Calculations with PBEsol, carried out in VASP 6.6.1, provide the density and volume per atom of the 9 crystals of three elements listed in the table below. The column for the mean atomic mass is derived from the formula of each crystal rather than from the calculations.

```
crystal	mean atomic mass (u)	density (g/cm³)	volume per atom (Å³)
CsAgCl2 (Cmcm)	77.92	4.5	28.6
Ga4BiAs3 (P-43m)	89.08	6.0	24.8
Cd5HgS6 (P-3m1)	79.58	6.6	19.9
Li2Mg3Au (P-3m1)	47.29	4.4	17.8
TaNb3Cr8 (P3m1)	72.97	9.0	13.5
CrAsP (C2/m)	52.63	6.5	13.4
NbNiCu2 (F-43m)	69.67	9.1	12.8
TaNb3O8 (Cmmm)	48.97	7.0	11.7
Nb3CN2 (P-3m1)	53.12	8.3	10.7
```

As a general tendency, rather than a rule, the crystals with a higher density are those with a smaller volume per atom. Ga4BiAs3 departs from this tendency: its density is higher than that of Li2Mg3Au (6.0 g/cm³ against 4.4 g/cm³), yet its volume per atom is larger (24.8 Å³ against 17.8 Å³). It may appear surprising that Ga4BiAs3 is denser than Li2Mg3Au, given that its volume per atom is larger. The explanation is that the atoms of Ga4BiAs3 are heavier on average (89.08 u against 47.29 u). As density is mean atomic mass over volume per atom, this is sufficient to account for the difference. A mean volume per atom of 12.2 Å³ is found for the 4 crystals that contain niobium, compared with 20.9 Å³ for the rest of the table. The volume per atom ranges from 10.7 Å³ for Nb3CN2 to 28.6 Å³ for CsAgCl2.